In this example we consider 13 films that contain oxygen. For each of them the surface energy and mean nearest-neighbour distance were calculated at the SevenNet-0 level using SevenNet, and the results are collected in the following table.

\begin{tabular}{lrrrr}
\hline
crystal & crystal structure & film & surface energy (J/m²) & mean nearest-neighbour distance (Å) \\
\hline
RbAlO2(010) & Pna2\_1 & 4.0 Å & 1.05 & 1.9698 \\
ZnWO4(001) & P2/c & 10.0 Å & 0.92 & 1.8875 \\
CsO2(100) & I4/mmm & 11.2 Å & 0.16 & 1.9093 \\
ScIn2Cu3O6(010) & C2/m & 14.8 Å & 0.73 & 1.9150 \\
ScGaO3(11-20) & R3c & 10.5 Å & 1.23 & 1.9303 \\
SnO2(100) & P4\_2/nmc & 10.8 Å & 0.78 & 2.0823 \\
SiGeO4(010) & P2\_1/c & 8.6 Å & 0.85 & 1.7783 \\
Y2Si2O7(110) & C2/m & 10.8 Å & 0.98 & 1.7498 \\
MnO2(001) & rutile & 5.8 Å & 1.46 & 1.8103 \\
LaTaSi2O8(100) & I-4m2 & 10.3 Å & 0.37 & 1.7385 \\
ZrO2(110) & I4\_1/amd & 7.1 Å & 1.55 & 2.0210 \\
TiVO4(010) & Cmmm & 6.5 Å & 0.32 & 1.8542 \\
GaCuO2(10-10) & R-3m & 6.0 Å & 1.33 & 1.8559 \\
\hline
\end{tabular}

Knowing the surface energy of a crystal in this table does not allow a reliable guess at its mean nearest-neighbour distance. The surface energy ranges from 0.16 J/m² for CsO2(100) to 1.55 J/m² for ZrO2(110).